Calculated mean nearest-neighbour distance and surface energy for films with (110) faces

Below are the mean nearest-neighbour distance and surface energy of 16 films with (110) faces, all calculated with MACE-MPA-0 in MACE 0.3.16.

| crystal | crystal structure | film | mean nearest-neighbour distance (Å) | surface energy (J/m²) |
|---|---|---|---|---|
| TiAl(110) | P4/mmm | 9.9 Å | 2.77 | 1.6 |
| LiAg2Ge(110) | Heusler | 11.4 Å | 2.73 | 0.7 |
| Mn2CoGe(110) | F-43m | 4.0 Å | 2.49 | 1.6 |
| FeCo(110) | CsCl type | 12.1 Å | 2.44 | 2.4 |
| Co(110) | fcc | 6.1 Å | 2.40 | 2.6 |
| AgGaS2(110) | I-42d | 6.1 Å | 2.31 | 0.4 |
| MnBe2Co(110) | Heusler | 5.6 Å | 2.24 | 2.2 |
| Y2Sc3N5(110) | I4/mmm | 9.3 Å | 2.23 | 1.1 |
| Mg2SO(110) | P4/mmm | 19.4 Å | 2.23 | -0.4 |
| HfTiN2(110) | P4/mmm | 4.4 Å | 2.13 | 1.4 |
| Mg3ZnO4(110) | P4/mmm | 10.6 Å | 2.12 | 0.7 |
| TiC(110) | rock salt | 7.7 Å | 2.08 | 3.5 |
| ZrO2(110) | P2_1/c | 10.9 Å | 2.07 | 1.1 |
| GaInN2(110) | I-42d | 5.1 Å | 1.95 | 1.4 |
| Sr2HfSiO6(110) | Fm-3m | 5.5 Å | 1.94 | 2.1 |
| BP(110) | zinc blende | 6.4 Å | 1.89 | 1.7 |

Looking at surface energy, TiC(110) comes out highest at 3.5 J/m² and Mg2SO(110) lowest at -0.4 J/m². No clear link shows up between the mean nearest-neighbour distance and the surface energy in this set. The 4 crystals that contain cobalt have a mean surface energy of 2.2 J/m², and the others one of 1.3 J/m². Take MnBe2Co(110) and Mg2SO(110). Their mean nearest-neighbour distance is almost equal (2.24 Å against 2.23 Å), while their surface energy differs clearly (2.2 J/m² against -0.4 J/m²).